The table lists the effective electron mass, effective hole mass and band gap of 15 crystals that contain zinc, calculated with GLLB-SC in GPAW 26.7.0. The crystal structures were relaxed beforehand with PBEsol.

```
crystal,electron mass (mₑ),hole mass (mₑ),band gap (eV)
Zn2HgTe3 (P3m1),0.05,0.137,0.752
Zn5PbTe5Se (P3m1),0.24,0.317,0.764
ZnCd2HgSe4 (P-4m2),0.07,0.170,0.873
MgZn5Te2S4 (P3m1),0.19,0.437,0.922
ZnPb2Se3 (P3m1),0.52,0.602,1.438
CaZn2P2 (P-3m1),0.33,0.256,1.591
Zn3CdTe4 (Cm),0.10,0.215,1.752
ZnCd2HgS4 (P-4m2),0.15,0.346,1.777
Zn5CdTeSeS4 (Cm),0.16,0.509,1.900
Zn3Se2S (P3m1),0.15,0.318,2.539
MgZnCd2S4 (P3m1),0.21,0.603,2.962
MgZn3Se2S2 (P3m1),0.19,0.400,3.140
MgZnCd2S4 (I-4),0.23,0.508,3.484
ZnCdC2O6 (R-3),0.67,2.014,5.816
ZnF2 (P3_121),0.62,2.690,7.424
```

Crystals with a larger band gap mostly have a larger effective hole mass as well. Zn3Se2S and ZnPb2Se3 run against this tendency. The band gap is 2.539 eV for Zn3Se2S and 1.438 eV for ZnPb2Se3, but the effective hole mass of Zn3Se2S, 0.318 mₑ, is smaller than that of ZnPb2Se3, 0.602 mₑ. The band gap ranges from 0.752 eV for Zn2HgTe3 to 7.424 eV for ZnF2.